Calculated densities of states near the Fermi level for crystals that contain yttrium

This table holds calculated densities of states near the Fermi level for 7 crystals that contain yttrium. The calculations used PBEsol and were run in Quantum ESPRESSO. The mean atomic mass is fixed by the formula of each crystal, so it is not an output of the calculations.

```
crystal	structure	mean atomic mass (u)	DOS within 0.2 eV of the Fermi level (states/eV per atom)
CaYPS	P4/mmm	48	0.04
Y2AlP3	P-6m2	50	0.20
Y2AlSi2	Immm	52	0.47
Y2In3Ag3	P-6m2	106	0.52
YVRu2	P4/mmm	85	0.75
YIn2Ru3	P6/mmm	104	1.09
LaY	WC type	114	1.84
```

In this set, LaY has the highest density of states near the Fermi level and CaYPS the lowest density of states near the Fermi level, with values of 1.84 states/eV per atom and 0.04 states/eV per atom. The mean atomic mass and the density of states near the Fermi level tend to move together in this set: crystals with a higher mean atomic mass usually have a higher density of states near the Fermi level. Y2In3Ag3 does not follow this: its mean atomic mass is higher than that of YVRu2 (106 u against 85 u), yet its density of states near the Fermi level is lower (0.52 states/eV per atom against 0.75 states/eV per atom).